Table 1 lists the densities of 10 crystals of three elements, calculated at the PBE level with the unnamed code. The column of mean atomic masses follows from the composition alone and required no calculation.

\begin{tabular}{lrrr}
\hline
crystal & structure & mean atomic mass (u) & density (g/cm³) \\
\hline
TiTa5N6 & P4/mmm & 86 & 13.52 \\
MgHf2O & P4/mmm & 99 & 8.14 \\
EuFe4As12 & Im-3 & 75 & 7.23 \\
BaZrO3 & cubic perovskite & 55 & 6.08 \\
Al6CoNi5 & P4/mmm & 43 & 5.91 \\
Zn5CdSe6 & P31m & 76 & 5.16 \\
ZrHfS3 & P4/mmm & 73 & 4.75 \\
Ga5InP6 & P-4m2 & 54 & 4.13 \\
CrSiB3 & P-6m2 & 23 & 3.55 \\
WCl2F4 & P-1 & 47 & 2.96 \\
\hline
\end{tabular}

There is a clear tendency for the density to be higher in crystals whose mean atomic mass is higher. For Zn5CdSe6 and BaZrO3, the trend does not hold: the mean atomic mass is 76 u for Zn5CdSe6 and 55 u for BaZrO3, whereas the density is 5.16 g/cm³ and 6.08 g/cm³, respectively, so the density of Zn5CdSe6 is lower. Although its atoms are heavier, Zn5CdSe6 is the less dense of the two because they take up more room: 24.51 Å³ per atom against 15.11 Å³ for BaZrO3. Since density is mean atomic mass over volume per atom, the larger volume outweighs the higher mass. A further exception is ZrHfS3 compared with Al6CoNi5: its mean atomic mass is higher (73 u against 43 u), yet its density is lower (4.75 g/cm³ against 5.91 g/cm³). Despite heavier atoms, ZrHfS3 falls below Al6CoNi5 in density. Each atom of ZrHfS3 occupies 25.61 Å³, compared with 12.04 Å³ in Al6CoNi5, and since density is mean atomic mass over volume per atom, this larger volume decides the comparison. TiTa5N6 shows the highest density in the set, 13.52 g/cm³, and WCl2F4 the lowest, 2.96 g/cm³. With PBE, calculated volumes tend to be slightly too large, and the densities correspondingly slightly too low.